Density, volume per atom, lattice parameter b and band gap computed for crystals of space group Pm that contain tellurium

This table holds density, volume per atom, lattice parameter b and band gap for 8 crystals of space group Pm that contain tellurium, each obtained from LDA calculations run in CP2K 2026.2.

```
crystal,density (g/cm³),volume per atom (Å³),b (Å),band gap (eV)
GaGeSnSb3Te8,6.81,28.704,4.1555,0.00
Cd6Sn2TeSe7,7.08,23.332,4.0679,0.00
Cd4Te2SeS,5.71,29.639,4.3706,0.00
ZnHg3Te2Se2,7.65,29.293,4.3411,0.00
Bi3SbTe6,7.57,33.228,4.3324,0.17
Sb4Te3Se3,6.26,29.374,4.0975,0.24
Cd4TeSeS2,5.49,27.215,4.2591,0.27
Al4TeSeS2,3.14,24.989,3.7654,1.50
```

Mean band gap: 0.59 eV for the 3 entries that contain sulfur, 0.08 eV for the rest. As a rule, the entries with larger band gaps show lower densities. Bi3SbTe6 and Cd4Te2SeS go against this: Bi3SbTe6 has the larger band gap (0.17 eV against 0.00 eV), yet its density is higher, 7.57 g/cm³ against 5.71 g/cm³.